**Table of minimum direct gap, ionisation energy and electron affinity for films that contain aluminium**

The table lists the minimum direct gap, ionisation energy and electron affinity of 8 films that contain aluminium, calculated with revPBE+D3(BJ) in VASP 6.6.1. The geometries used here come from relaxations with PBE.

```
crystal           crystal structure    film  minimum direct gap (eV)  ionisation energy (eV)  electron affinity (eV)
CaAl2Ge2(11-20)               P-3m1   4.2 Å                    0.915                     4.3                   3.492
AlGaCu2O4(11-20)              P-3m1   7.4 Å                    0.913                     4.6                   3.671
AlBAs2(11-20)                   R3m   9.3 Å                    0.891                     4.8                   4.387
AlCuTe2(110)                  I-42d   8.6 Å                    1.300                     4.9                   3.918
AlGaInAs3(11-20)               P3m1   8.3 Å                    1.218                     5.0                   3.785
GaAlAs2(11-20)                  R3m  12.2 Å                    1.210                     5.0                   4.005
AlInAs2(11-20)                  R3m   8.4 Å                    1.306                     5.1                   3.798
AlP(110)                zinc blende   7.8 Å                    1.860                     5.7                   4.211
```

AlP(110) has the largest minimum direct gap in the table (1.860 eV) and AlBAs2(11-20) the smallest (0.891 eV). There is a general tendency for the minimum direct gap to increase with the ionisation energy. The tendency does not hold for AlBAs2(11-20) and CaAl2Ge2(11-20). Although AlBAs2(11-20) has the higher ionisation energy of the two (4.8 eV, 4.3 eV), its minimum direct gap of 0.891 eV is smaller than the 0.915 eV of CaAl2Ge2(11-20).